Calculated minimum direct gaps for crystals of two elements

The values in the table were obtained from mBJ+SOC calculations in VASP 6.6.1 and cover the minimum direct gaps of 6 crystals of two elements. All structures used here had first been relaxed with r2SCAN. Unlike the other columns, the mean atomic mass did not come from the calculations. It followed directly from the formula.

| crystal | mean atomic mass (u) | minimum direct gap (eV) |
|---|---|---|
| Si4Sn (I-4m2) | 46 | 0.74 |
| BaO (rock salt) | 77 | 3.39 |
| GeO2 (P6_222) | 35 | 6.04 |
| SnO2 (P6_222) | 50 | 4.10 |
| BeO (rock salt) | 13 | 9.96 |
| Si3Sn (P3m1) | 51 | 0.56 |

Crystals with a higher mean atomic mass mostly had a smaller minimum direct gap. The tendency did not hold for BaO and Si4Sn. Although the mean atomic mass of BaO was higher (77 u, compared with 46 u), its minimum direct gap came out larger (3.39 eV, compared with 0.74 eV). Of the crystals in the table, BeO had the largest minimum direct gap, at 9.96 eV, and Si3Sn the smallest minimum direct gap, at 0.56 eV.